Computed degree of spin polarisation near the Fermi level and volume per atom of crystals with the cubic perovskite structure that contain oxygen

Each row of the table is one of 14 crystals with the cubic perovskite structure that contain oxygen, and the columns give the degree of spin polarisation near the Fermi level and volume per atom. All values come from calculations with PBE, run in VASP.

```
crystal  degree of spin polarisation (%)  volume per atom (Å³)
NdNiO3                                88                  10.9
YFeO3                                 68                  10.8
NdAlO3                               100                  10.6
RuPbO3                                 7                  12.7
LaMnO3                                25                  11.9
SrCoO3                                75                  11.3
YCoO3                                 72                  10.4
CaVO3                                 14                  11.0
SrVO3                                 16                  11.5
BaIrO3                                23                  13.6
VPbO3                                 29                  11.9
RuBiO3                                47                  12.6
BaVO3                                 18                  12.3
NdFeO3                                57                  11.2
```

- The degree of spin polarisation near the Fermi level and the volume per atom tend to run in opposite directions here: a higher degree of spin polarisation near the Fermi level usually comes with a smaller volume per atom.
- RuBiO3 and CaVO3 go against this tendency. The degree of spin polarisation near the Fermi level of RuBiO3 (47 %) is higher than that of CaVO3 (14 %), yet its volume per atom (12.6 Å³) is larger than the volume per atom of CaVO3 (11.0 Å³).
- The 3 crystals that contain neodymium have a mean volume per atom of 10.9 Å³, and the others one of 11.8 Å³.
- Consider CaVO3 11.0 Å³, SrVO3 11.5 Å³, BaVO3 12.3 Å³. Here a single element moves down its group, and the volume per atom goes up with every step.

PBE usually gives volumes slightly larger than measured, and so densities slightly too low.